# Crystals that contain calcium and their elastic constant C12 and volume per atom

The elastic constant C12 and volume per atom of 16 crystals that contain calcium were computed with PET-MAD-S 1.6+D3(BJ) in UPET. The table collects the results.

```
crystal      structure  C12 (GPa)  volume per atom (Å³)
CaPb3I8          P-3m1       8.16                  41.9
Cs5Ca2As3       I4/mmm      16.81                  38.4
Cs4RbCa2As3     I4/mmm      15.47                  37.9
CsRb4Ca2As3     I4/mmm      16.45                  35.8
Ba3CaBr8         Pm-3m      17.14                  35.5
Ba3CaCl8         Pm-3m      22.76                  30.4
CaIn2Se4           I-4      19.18                  28.6
SrCaI2F2          R-3m      18.06                  27.4
Ca2AgSb        Heusler      25.88                  26.1
CaSe         rock salt      18.08                  25.7
BaCaNCl            R3m      31.05                  22.6
SrCa2AsN        P4/mmm      27.62                  22.6
Ca2H2BrCl         P4mm      19.17                  17.9
CaAlPO          P6_3mc      55.53                  17.2
Sr2CaF6          P-3m1      53.64                  15.2
CaF2          fluorite      57.39                  13.4
```

There is a tendency for the elastic constant C12 to decrease as the volume per atom increases. The tendency does not hold for Ba3CaCl8 and CaSe. Although the volume per atom of Ba3CaCl8 is larger (30.4 Å³ against 25.7 Å³), its elastic constant C12 is higher (22.76 GPa against 18.08 GPa). Ca2AgSb and Ca2H2BrCl likewise depart from the trend. Of the two, Ca2AgSb has the larger volume per atom (26.1 Å³ and 17.9 Å³). The elastic constant C12 of Ca2AgSb (25.88 GPa) is nonetheless higher than that of Ca2H2BrCl (19.17 GPa). Crystals that contain fluorine (3 of them) have a mean elastic constant C12 of 43.03 GPa, compared with 22.56 GPa for the others. Of all entries, CaF2 has the highest elastic constant C12 (57.39 GPa). CaPb3I8 has the lowest (8.16 GPa).